We ran HSE06 calculations in the unnamed plane-wave code on 12 crystals that contain oxygen and collected their maximum atomic spin moments in the table below. The crystal structures were relaxed beforehand with PBE, not with the method used for these values. No calculation is needed for the mean atomic mass: it follows from the chemical formula.

```
crystal,structure,max. spin moment of an atom (μB),mean atomic mass (u)
SrEuO2,Pm,6.768,68
Ba2TaRuO6,P4/mmm,0.650,65
Rb3KNiHgO4,Amm2,1.418,62
Cr2FeAuO4,C2/m,3.021,53
HfCo2WO8,Amm2,2.928,51
TiTaO4,Cmmm,0.516,49
SrFe2SnO6,P4/mmm,3.571,41
SrVZnO4,I4mm,0.748,38
KLaCr2O6,P4/mmm,1.773,38
Ni3SO6,R3,1.709,30
ScMnO3,R-3c,3.519,30
NaVO2,C2/m,1.526,26
```

The maximum atomic spin moment ranges from 0.516 μB for TiTaO4 up to 6.768 μB for SrEuO2. We see no clear connection between the mean atomic mass and the maximum atomic spin moment in these crystals.